The table lists defect formation energy, outward shift of the neighbours and maximum shift of a host atom for 9 point defects in crystals that contain caesium, calculated with PET-OMat-S+D3(BJ) in UPET.

| crystal | crystal structure | defect | defect formation energy (eV) | mean outward shift of neighbours (Å) | max. shift of a host atom (Å) |
|---|---|---|---|---|---|
| Cs4CdHgTe2 | R-3m | Hg-on-Cd antisite, −2% biaxial strain in the (0001) plane, cell of 32 atoms | -0.6 | -0.004 | 0.01 |
| CsGeIBr2 | Amm2 | I vacancy, cell of 29 atoms | 2.4 | 0.029 | 0.36 |
| Cs2PdI6 | Fm-3m | Pd vacancy, cell of 35 atoms | 3.0 | 0.205 | 0.21 |
| CsGaS2 | C2/c | Cs vacancy, cell of 31 atoms | 3.4 | 0.022 | 0.30 |
| Cs3RbI2Br2 | R-3m | I vacancy, cell of 31 atoms | 3.5 | 0.025 | 0.07 |
| CsSrCl3 | Cmcm | Cl vacancy (4-fold site), cell of 29 atoms | 4.7 | 0.006 | 0.22 |
| CsAuCl3 | I4/mmm | Cs vacancy, cell of 29 atoms | 4.9 | 0.031 | 0.14 |
| CsCdF3 | cubic perovskite | Cd vacancy, cell of 39 atoms | 6.8 | 0.176 | 0.18 |
| CsCaH3 | cubic perovskite | Ca vacancy, cell of 39 atoms | 7.3 | 0.078 | 0.08 |

Of all the entries, the I vacancy in CsGeIBr2 reaches the largest maximum shift of a host atom and the Hg-on-Cd antisite in Cs4CdHgTe2 the smallest, with 0.36 Å and 0.01 Å respectively. Sorting the crystals by maximum shift of a host atom does not bring any clear order into their defect formation energies.

Only neutral defects are considered, and their energies are defined for exchange of atoms with the pure elements.